## Crystals that contain magnesium: volume per atom and band gap

We calculated the volume per atom and band gap of 14 crystals that contain magnesium with PBE, using GPAW 26.7.0, and collected the results in the table below. The mean atomic mass in the table comes straight from the formula, not from the calculations.

| crystal | structure | volume per atom (Å³) | band gap (eV) | mean atomic mass (u) |
|---|---|---|---|---|
| SrMgF4 | P4/mmm | 13.534 | 5.7 | 31 |
| MgGeO3 | R-3 | 10.104 | 3.6 | 29 |
| MgTiO3 | R3m | 12.089 | 2.3 | 24 |
| Mg2CdO3 | Immm | 11.054 | 1.6 | 35 |
| Mg2ZnS3 | P-3m1 | 17.447 | 1.6 | 35 |
| Mg2Ge2AsP3 | C2 | 23.304 | 1.3 | 45 |
| MgZn2Cd3O6 | Cm | 14.354 | 0.4 | 49 |
| Mg2AsBr | R3m | 29.859 | 0.2 | 51 |
| MgSc2C2 | P-3m1 | 13.455 | 0.0 | 28 |
| MgZn2CuO4 | P-42m | 12.233 | 0.0 | 35 |
| MgCuBiBr | P4/mmm | 24.859 | 0.0 | 94 |
| MgAl2GeC | P3m1 | 15.775 | 0.0 | 33 |
| Y2MgC2 | P-6m2 | 18.394 | 0.0 | 45 |
| MgZnGeSe4 | C2/m | 24.428 | 0.0 | 68 |

Broadly speaking, the crystals whose mean atomic mass is higher are also the ones whose volume per atom is larger. The trend does not hold for Mg2CdO3 and SrMgF4. The mean atomic mass is 35 u for Mg2CdO3 and 31 u for SrMgF4, while the volume per atom is 11.054 Å³ for Mg2CdO3, which is smaller than the 13.534 Å³ of SrMgF4. MgGeO3 is another exception: its mean atomic mass is higher than that of MgTiO3 (29 u against 24 u), yet its volume per atom is smaller (10.104 Å³ against 12.089 Å³).